### Calculated density, transverse speed of sound and bulk modulus for crystals that contain oxygen

In the following table, 13 crystals that contain oxygen are compared by their density, transverse speed of sound and bulk modulus. These values come from calculations with MACE-MPA-0 in MACE. The calculations describe the crystals as they would be, but they do not show whether all of them can be made. Some exist only on paper.

| crystal | structure | density (g/cm³) | transverse speed of sound (km/s) | bulk modulus (GPa) |
|---|---|---|---|---|
| HfWO4 | P4/mmm | 10.9 | 2.99 | 275.62 |
| NiSnBi2O6 | R3 | 8.5 | 2.38 | 103.13 |
| TaInO4 | P2/c | 7.9 | 2.86 | 163.99 |
| Si2Bi2O7 | Fd-3m | 7.9 | 3.30 | 217.20 |
| CaLaBi2O6 | Fm-3m | 6.8 | 2.24 | 102.29 |
| HfZn4SnO8 | F-43m | 6.8 | 2.67 | 143.83 |
| MnCd2SiO6 | Fm-3m | 6.6 | 3.26 | 169.49 |
| W2TeO9 | P-3m1 | 6.2 | 4.27 | 183.40 |
| Al3Ga4InO12 | R3 | 5.6 | 4.08 | 200.73 |
| Sr2ZrRuO6 | P4/mmm | 5.6 | 3.64 | 156.10 |
| Sr2ZrSnO6 | P4/mmm | 5.6 | 3.87 | 145.00 |
| Ge2CO6 | C2 | 4.0 | 3.15 | 74.13 |
| CaMgAl4O8 | F-43m | 3.4 | 4.30 | 167.35 |

On the whole, the density tends to be lower where the transverse speed of sound is higher. HfWO4 and CaLaBi2O6 go against this tendency. HfWO4 has the higher transverse speed of sound of the two (2.99 km/s against 2.24 km/s), but its density (10.9 g/cm³) is higher than that of CaLaBi2O6 (6.8 g/cm³). Of the crystals in the table, HfWO4 has the highest density, at 10.9 g/cm³, and CaMgAl4O8 has the lowest density, at 3.4 g/cm³.